## Computed minimum direct gap and effective hole mass for crystals of space group R3m

Below are 6 crystals of space group R3m with their minimum direct gap and effective hole mass. All values were calculated with LAK using VASP. All geometries were relaxed with PBE+D3(BJ) first, and the values here were calculated on those.

| crystal | minimum direct gap (eV) | hole mass (mₑ) |
|---|---|---|
| MoSeS | 1.82 | 0.7 |
| WSeS | 2.01 | 0.6 |
| InSbTeSe2 | 1.19 | 0.5 |
| Ga2In2Se3S | 1.12 | 0.3 |
| BiSb3S6 | 0.70 | 0.3 |
| BiSbTeSe2 | 0.71 | 0.1 |

Crystals with a larger minimum direct gap tend to have a larger effective hole mass as well. Compare WSeS with MoSeS. Although the minimum direct gap of WSeS is larger (2.01 eV against 1.82 eV), its effective hole mass is smaller, at 0.6 mₑ against 0.7 mₑ.